Lattice parameter a and elastic constant C13 of crystals of space group R-3 that contain selenium

We used VASP with PBEsol to calculate the lattice parameter a and elastic constant C13 of 10 crystals of space group R-3 that contain selenium, and the table summarizes what came out.

```
crystal      a (Å)  C13 (GPa)
Mg6WSeO12   8.5032      95.96
Mg3SeO6     8.3963      87.55
Mg6TeSeO12  8.4887      83.21
MgTiSe3     6.4780      46.36
MgHfSe3     6.6533      44.36
AlGaSe3     6.4396      44.10
AlInSe3     6.6278      43.53
MgGeSe3     6.5517      39.36
MgSnSe3     6.8016      38.86
MgSiSe3     6.3763      37.33
```

The lattice parameter a tends to follow the elastic constant C13, being larger for most crystals whose elastic constant C13 is higher. MgTiSe3 and MgSnSe3 go against this tendency: with an elastic constant C13 of 46.36 GPa, MgTiSe3 exceeds MgSnSe3 (38.86 GPa) in this respect, yet its lattice parameter a, 6.4780 Å, is smaller than that of MgSnSe3, 6.8016 Å. The mean elastic constant C13 is 88.91 GPa among the 3 crystals that contain oxygen and 41.99 GPa among those that do not. Replacing one element by its heavier group neighbours does not shift the elastic constant C13 the same way at each step: MgSiSe3 37.33 GPa, MgGeSe3 39.36 GPa, MgSnSe3 38.86 GPa.